### Mean nearest-neighbour distance, density of states near the Fermi level, band gap and surface energy for a set of films that contain indium

For 8 films that contain indium I computed mean nearest-neighbour distance, density of states near the Fermi level, band gap and surface energy at the PBEsol level in GPAW 26.7.0. The table gives the values.

```
crystal,crystal structure,film,mean nearest-neighbour distance (Å),DOS within 0.2 eV of the Fermi level (states/eV per atom),band gap (eV),surface energy (J/m²)
Ga2InTl3C3(10-10),P-62m,10.7 Å,2.320,0.2,0.0,1.06
Ca2In(010),Pnma,10.6 Å,3.279,0.9,0.0,0.73
Al3InAs4(100),I4/mmm,10.7 Å,2.594,0.5,0.0,0.41
Sc2In(10-10),P6_3/mmc,8.6 Å,2.921,1.0,0.0,1.43
InCu2Au2Sn(100),I4mm,8.0 Å,2.640,0.4,0.0,1.02
InSb2P3(11-20),P-6m2,9.2 Å,2.499,0.3,0.0,0.32
InP(110),rock salt,7.7 Å,2.616,0.3,0.0,0.69
InN(001),rock salt,9.3 Å,2.302,0.2,0.0,0.93
```

I find the highest surface energy for Sc2In(10-10) (1.43 J/m²) and the lowest for InSb2P3(11-20) (0.32 J/m²). In this table, knowing the mean nearest-neighbour distance of a crystal tells me little about its surface energy.